# Progress table: work function and mean nearest-neighbour distance of films with (110) faces

The table below lists the work function and mean nearest-neighbour distance I have calculated so far for 9 films with (110) faces, using PBE in SIESTA 5.4.2.

```
crystal     crystal structure                    film  work function (eV)  mean nearest-neighbour distance (Å)
Li(110)                   fcc                  10.7 Å                2.34                                2.994
In(110)                   bcc                  10.8 Å                3.57                                3.251
MgAu(110)                   –  9 Å, Au at the surface                3.90                                2.819
NbMo(110)                   –  9 Å, Nb at the surface                4.05                                2.734
Cu(110)                   fcc                   8.9 Å                4.21                                2.517
CrCo(110)                   –  9 Å, Cr at the surface                4.36                                2.419
WMo(110)                    –   9 Å, W at the surface                4.48                                2.689
CrAu4(110)               I4/m                  13.8 Å                4.57                                2.842
IrO2(110)              rutile                  12.6 Å                5.84                                1.970
```

As far as I can see, the mean nearest-neighbour distance tends to run against the work function: where the work function is larger, the mean nearest-neighbour distance is usually smaller. The trend does not hold for CrAu4(110) and Cu(110). Although the work function of CrAu4(110) is larger (4.57 eV compared with 4.21 eV), its mean nearest-neighbour distance of 2.842 Å is larger than the 2.517 Å of Cu(110). I find the largest work function for IrO2(110), at 5.84 eV, and the smallest work function for Li(110), at 2.34 eV.